The table lists the mean nearest-neighbour distance and surface energy of 17 films that contain nickel, which we calculate with MACE-MPA-0 in MACE.

\begin{tabular}{lrrrr}
\hline
crystal & crystal structure & film & mean nearest-neighbour distance (Å) & surface energy (J/m²) \\
\hline
ThInNi(10-10) & P-62m & 6.3 Å & 2.7784 & 1.2 \\
La2InNi2(100) & P4/mbm & 7.5 Å & 2.6489 & 0.9 \\
Al5NiAg2(110) & Pmm2 & 7.0 Å & 2.6175 & 0.7 \\
NiCuSb2(10-10) & P-3m1 & 14.0 Å & 2.5698 & 0.6 \\
Al6NiPt2Ru3(010) & Cmmm & 12.8 Å & 2.5510 & 1.6 \\
In3Ni2(10-10) & P-3m1 & 3.8 Å & 2.5375 & 1.1 \\
Al2NiRu(110) & P4/mmm & 6.3 Å & 2.5181 & 1.9 \\
FeNi2(110) & Pmmm & 8.1 Å & 2.4405 & 2.2 \\
Fe3Ni2Pt(100) & C2/m & 3.8 Å & 2.4396 & 2.2 \\
FeNi(10-10) & R-3m & 3.6 Å & 2.4244 & 2.1 \\
CoNiRu(11-20) & P3m1 & 5.1 Å & 2.4189 & 2.4 \\
NiPdGe2(010) & P2\_1/m & 3.5 Å & 2.3804 & 0.9 \\
Ni2SiGe(100) & P2\_1 & 13.8 Å & 2.3762 & 0.7 \\
AlNi2As(010) & Pmc2\_1 & 17.0 Å & 2.3584 & 0.9 \\
NiRuSi4(101) & P4/mmm & 6.3 Å & 2.3325 & 1.1 \\
Co2NiSi6(100) & Immm & 5.7 Å & 2.3030 & 1.5 \\
TiNiO3(0001) & R-3 & 9.2 Å & 1.8713 & 1.3 \\
\hline
\end{tabular}

CoNiRu(11-20) has the highest surface energy in the table (2.4 J/m²), and NiCuSb2(10-10) has the lowest surface energy (0.6 J/m²). The mean nearest-neighbour distance and the surface energy show no clear relation in this table.

In3Ni2(10-10) and Al2NiRu(110) have nearly the same mean nearest-neighbour distance (2.5375 Å and 2.5181 Å), but their surface energy differs clearly (1.1 J/m² against 1.9 J/m²). Crystals that contain iron, 3 in number, reach a mean surface energy of 2.2 J/m², while the others reach 1.2 J/m².